## Computed maximum zone-centre phonon frequency without LO shift, formation energy and Debye temperature for a set of crystals that contain silicon

The 10 crystals that contain silicon below are listed with their maximum zone-centre phonon frequency without LO shift, formation energy and Debye temperature, computed by LDA in VASP.

| crystal | structure | max. phonon at Γ, no LO shift (cm⁻¹) | formation energy (eV/atom) | elastic Debye temperature (K) |
|---|---|---|---|---|
| HfVSi2 | Pmmm | 390 | -0.380 | 369 |
| SiGe9 | I-4m2 | 394 | 0.009 | 378 |
| Si5Sn | I-4m2 | 479 | 0.096 | 469 |
| Si2Ge3C | I-4m2 | 547 | 0.388 | 488 |
| SnSiO4 | I-4m2 | 854 | -2.396 | 553 |
| LuTaSi2O8 | I-4m2 | 1073 | -3.380 | 594 |
| ScTaSi2O8 | I-4m2 | 1050 | -3.377 | 697 |
| MgZnSi2O6 | R3 | 790 | -2.885 | 787 |
| Mg2SiGeO6 | R3 | 748 | -2.871 | 819 |
| SiO2 | rutile | 943 | -3.163 | 1192 |

Crystals with a higher Debye temperature tend to have a higher maximum zone-centre phonon frequency without LO shift. An exception is Mg2SiGeO6: its Debye temperature is higher than that of LuTaSi2O8 (819 K against 594 K), yet its maximum zone-centre phonon frequency without LO shift is lower (748 cm⁻¹ against 1073 cm⁻¹).